**Crystals of space group R32: effective electron mass, band gap and density**

The table below lists effective electron mass, band gap and density for 16 crystals of space group R32. All values were calculated with PBE in VASP 6.6.1.

| crystal | electron mass (mₑ) | band gap (eV) | density (g/cm³) |
|---|---|---|---|
| LaLu2SbO6 | 0.586 | 1.1 | 8.023 |
| AlInS3 | 0.126 | 1.3 | 3.927 |
| SrY2SnO6 | 0.428 | 1.3 | 5.123 |
| RbLiNb2O6 | 0.477 | 1.7 | 4.891 |
| BaSc2TiO6 | 1.074 | 2.0 | 4.522 |
| YAl2InO6 | 0.340 | 2.2 | 5.683 |
| LuYS3 | 0.930 | 2.4 | 4.827 |
| Al2GaInO6 | 0.276 | 2.7 | 5.443 |
| ScInO3 | 0.348 | 2.8 | 5.457 |
| Al5GaN6 | 0.291 | 2.8 | 3.911 |
| BaZrAl2O6 | 0.880 | 3.0 | 5.606 |
| LaIn3B4O12 | 0.546 | 3.2 | 4.995 |
| RbZn2BO3F2 | 0.549 | 3.4 | 3.233 |
| Al3InO6 | 0.344 | 3.5 | 4.944 |
| RbZn2BBr2O3 | 0.438 | 3.6 | 3.291 |
| MgZrAl2O6 | 0.663 | 3.7 | 4.558 |

BaSc2TiO6 has the largest effective electron mass in the table, at 1.074 mₑ. AlInS3 has the smallest, at 0.126 mₑ. No clear link between the band gap and the effective electron mass appears in these results. Grouped by whether they contain indium: mean effective electron mass is 0.330 mₑ for the 6 that do and 0.632 mₑ for those that do not.